**Crystals of space group Fd-3m: mean nearest-neighbour distance and density**

The mean nearest-neighbour distance and density tabulated here were calculated for 10 crystals of space group Fd-3m. The calculations used PET-MAD-S 1.6 and were run in UPET 0.3.1.

\begin{tabular}{lrr}
\hline
crystal & mean nearest-neighbour distance (Å) & density (g/cm³) \\
\hline
NaAlO2 & 2.114 & 2.2 \\
CO2 & 1.366 & 2.3 \\
GeO2 & 1.713 & 2.8 \\
RbAlO2 & 2.133 & 3.7 \\
Si3N4 & 1.802 & 4.0 \\
CsAlO2 & 2.161 & 4.8 \\
Ga3Te4 & 2.736 & 5.9 \\
InTl & 3.419 & 9.4 \\
ZrHfC2 & 2.337 & 9.5 \\
VW & 2.680 & 13.2 \\
\hline
\end{tabular}

Of the crystals listed, VW has the highest density, at 13.2 g/cm³, and NaAlO2 the lowest density, at 2.2 g/cm³. As a rule, though not without exceptions, the crystals with a larger mean nearest-neighbour distance are also those with a higher density. An exception is NaAlO2 compared with GeO2: although the mean nearest-neighbour distance of NaAlO2 is larger (2.114 Å against 1.713 Å), its density is lower (2.2 g/cm³ against 2.8 g/cm³). Splitting the table, the 5 entries that contain oxygen average 3.2 g/cm³ in density, compared with 8.4 g/cm³ for the others.